The table below gives density of states near the Fermi level and work function for 13 films with (110) faces, calculated with PBE using CP2K. The structures used here are not relaxed with the same method. They were relaxed earlier with LDA.

| crystal | crystal structure | film | DOS within 0.2 eV of the Fermi level (states/eV per atom) | work function (eV) |
|---|---|---|---|---|
| LaAlGe(110) | I4_1md | 7.6 Å | 0.478 | 3.53 |
| MoSiGe(110) | I4mm | 6.8 Å | 0.679 | 4.32 |
| MnAl2Ni(110) | P4/mmm | 3.9 Å | 0.743 | 4.64 |
| NbNiSi(110) | half-Heusler | 3.9 Å | 1.219 | 4.39 |
| MnCrGe2(110) | Heusler | 8.2 Å | 0.630 | 4.59 |
| CuPt(110) | P4mm | 5.8 Å | 0.909 | 5.28 |
| Hf2Cu(110) | I4/mmm | 4.4 Å | 1.345 | 4.09 |
| AlIr(110) | CsCl type | 6.3 Å | 0.509 | 5.13 |
| SrMgScCd(110) | P4mm | 7.8 Å | 1.195 | 3.03 |
| NiPtSi2(110) | P4mm | 9.2 Å | 0.212 | 4.87 |
| TiWSi4(110) | F222 | 6.0 Å | 0.603 | 4.39 |
| HfC(110) | rock salt | 4.9 Å | 0.462 | 3.55 |
| Fe2CoNi(110) | P4/mmm | 4.0 Å | 0.684 | 4.79 |

The largest work function here is that of CuPt(110), 5.28 eV, and the smallest is that of SrMgScCd(110), 3.03 eV. Within this set, there is no clear link between density of states near the Fermi level and work function.